## Calculated density and mean nearest-neighbour distance of crystals of two elements

Calculated with RPBE in GPAW, the density and mean nearest-neighbour distance of 8 crystals of two elements are set out below. The column of mean atomic mass follows directly from each formula rather than from the calculations.

| crystal | mean atomic mass (u) | density (g/cm³) | mean nearest-neighbour distance (Å) |
|---|---|---|---|
| Si3C (P-4m2) | 24.1 | 2.63 | 2.08 |
| CaAl2 (cubic Laves) | 31.3 | 2.35 | 3.03 |
| CeAl4 (I4/mmm) | 49.6 | 3.93 | 2.74 |
| GeS (rock salt) | 52.3 | 4.22 | 2.74 |
| Al5W (P6_322) | 53.1 | 5.60 | 2.77 |
| TiGe (P6_3/mmc) | 60.2 | 4.50 | 2.55 |
| Co2Cu (P4/mmm) | 60.5 | 7.04 | 2.41 |
| AlSb (wurtzite) | 74.4 | 4.00 | 2.71 |

No clear pattern links the density to the mean nearest-neighbour distance in these data.